### Calculated change in volume per atom, substitution energy and distance to the site's neighbours: point defects in crystals that contain aluminium

Calculated change in volume per atom, substitution energy and distance to the site's neighbours of 10 point defects in crystals that contain aluminium are given below. Method: PBEsol. Program: GPAW 26.7.0.

| crystal | crystal structure | defect | change in volume (%) | substitution energy (eV) | mean distance to neighbours (Å) |
|---|---|---|---|---|---|
| Al3InN4 | P3m1 | Ti-doped, cell of 32 atoms | -1.4 | -2.7 | 1.938 |
| AlGa5As6 | P3m1 | Fe-doped, cell of 36 atoms | -0.5 | 1.9 | 2.375 |
| Al | P6_3/mmc | B-doped, +2% biaxial strain in the (0001) plane, cell of 36 atoms | -0.2 | 1.9 | 2.951 |
| Al3In2AsP4 | Imm2 | Hf-doped, cell of 30 atoms | -0.1 | 0.5 | 2.526 |
| Al2Ru | I4/mmm | Ir-doped, −0.5% biaxial strain in the (001) plane, cell of 27 atoms | 0.0 | 0.0 | 2.784 |
| Al3Ga3Sb4As2 | Cm | Sn-doped, cell of 24 atoms | 0.0 | 0.8 | 2.617 |
| Al2AsP | R3m | Mg-doped, +0.5% biaxial strain in the (0001) plane, cell of 28 atoms | 1.1 | 1.1 | 2.540 |
| AlP | zinc blende | In-doped, cell of 32 atoms | 1.2 | 0.8 | 2.514 |
| AlCuRu | half-Heusler | Sn-doped, cell of 24 atoms | 1.7 | 0.4 | 2.502 |
| AlB2 | P6/mmm | Cd-doped, cell of 24 atoms | 3.8 | 2.3 | 2.478 |

The data show no clear dependence of change in volume per atom on substitution energy. Substitution energy: maximum 2.3 eV (Cd-doped AlB2), minimum -2.7 eV (Ti-doped Al3InN4).

Neutral defects only. The reference for exchanged atoms is the pure elements.